**Calculated volume per atom and density of crystals of space group Cmmm that contain nickel**

This table collects MEAM results for the volume per atom and density of 14 crystals of space group Cmmm that contain nickel. I performed the calculations with LAMMPS. Note on the mass column: these values follow from the formulas and were not computed.

```
crystal    volume per atom (Å³)  density (g/cm³)  mean atomic mass (u)
Ni3Pd                    12.150              9.7                  70.6
Ni3Pt                    12.130             12.7                  92.8
Al3CoNi2                 11.916              6.0                  42.9
Fe5Ni                    11.697              8.0                  56.3
Fe2Ni                    11.658              8.1                  56.8
Fe7Co5Ni2                11.642              8.2                  57.4
Fe4Co3Ni                 11.620              8.2                  57.4
Ni5Pt                    11.618             11.6                  81.4
FeNi                     11.516              8.3                  57.3
MnFe2Ni5                 11.413              8.4                  57.5
NiCu                     11.392              8.9                  61.1
MnCo2Ni5                 11.126              8.7                  58.3
FeCoNi6                  11.116              8.7                  58.4
CoNi3                    10.977              8.9                  58.8
```

At the upper end of the volume per atom values lies Ni3Pd with 12.150 Å³. At the lower end lies CoNi3 with 10.977 Å³. In these data, knowing the volume per atom of a crystal says little about its density. The density of a crystal is its mean atomic mass divided by its volume per atom. Expressed with u and Å³, this ratio times 1.6605 is the density in g/cm³. Fe4Co3Ni and Ni5Pt have nearly the same volume per atom (11.620 Å³ and 11.618 Å³) but clearly different densities (8.2 g/cm³ and 11.6 g/cm³).